Change in volume per atom and distance to the site's neighbours of point defects in crystals that contain arsenic

This table gives calculated change in volume per atom and distance to the site's neighbours for 16 point defects in crystals that contain arsenic. The method is LDA, and the calculations were done in CP2K 2026.2.

<table>
<tr><th>crystal</th><th>crystal structure</th><th>defect</th><th>change in volume (%)</th><th>mean distance to neighbours (Å)</th></tr>
<tr><td>In5As4P</td><td>I-4</td><td>25% Te</td><td>7.981</td><td>2.89</td></tr>
<tr><td>As2Te3</td><td>R-3m</td><td>Pb-doped, cell of 35 atoms</td><td>−0.468</td><td>2.84</td></tr>
<tr><td>Sb2AsS2</td><td>C2/m</td><td>Te-doped, cell of 30 atoms</td><td>0.990</td><td>2.81</td></tr>
<tr><td>As</td><td>R-3m</td><td>3.12% Pb, +2.4% biaxial strain in the (0001) plane</td><td>1.176</td><td>2.78</td></tr>
<tr><td>Al2SbAs</td><td>R3m</td><td>Te-doped, cell of 28 atoms</td><td>−0.028</td><td>2.68</td></tr>
<tr><td>CdGeAs2</td><td>I-42d</td><td>Se-doped, cell of 32 atoms</td><td>0.909</td><td>2.61</td></tr>
<tr><td>Al2Ga3As2P3</td><td>R3m</td><td>In-doped, cell of 30 atoms</td><td>1.538</td><td>2.55</td></tr>
<tr><td>AlIn3As2P2</td><td>Pmm2</td><td>8.33% Hg</td><td>−0.242</td><td>2.55</td></tr>
<tr><td>CdSiAs2</td><td>I-42d</td><td>10% Ga</td><td>−0.088</td><td>2.50</td></tr>
<tr><td>GaInSbAs</td><td>P3m1</td><td>Si-doped, cell of 36 atoms</td><td>−0.625</td><td>2.50</td></tr>
<tr><td>GaIn5As3N3</td><td>P31m</td><td>6.67% Ge</td><td>−0.347</td><td>2.46</td></tr>
<tr><td>Al2AsP</td><td>R3m</td><td>25% Ge, −1.2% biaxial strain in the (0001) plane</td><td>1.293</td><td>2.42</td></tr>
<tr><td>AlBAs2</td><td>Cm</td><td>Si-doped, cell of 32 atoms</td><td>2.490</td><td>2.37</td></tr>
<tr><td>AlAs</td><td>zinc blende</td><td>Cu-doped, cell of 32 atoms</td><td>−0.738</td><td>2.36</td></tr>
<tr><td>BAs</td><td>zinc blende</td><td>12.5% Te</td><td>4.099</td><td>2.20</td></tr>
<tr><td>B4AsN3</td><td>Pmm2</td><td>12.5% Ge</td><td>10.170</td><td>1.93</td></tr>
</table>

In5As4P with 25% Te has the largest distance to the site's neighbours in the table, 2.89 Å. The smallest distance to the site's neighbours belongs to B4AsN3 with 12.5% Ge, at 1.93 Å. The change in volume per atom and the distance to the site's neighbours show no clear relation in this table. Of the crystals listed, 3 contain boron. Their mean distance to the site's neighbours is 2.17 Å, while the remaining crystals average 2.61 Å.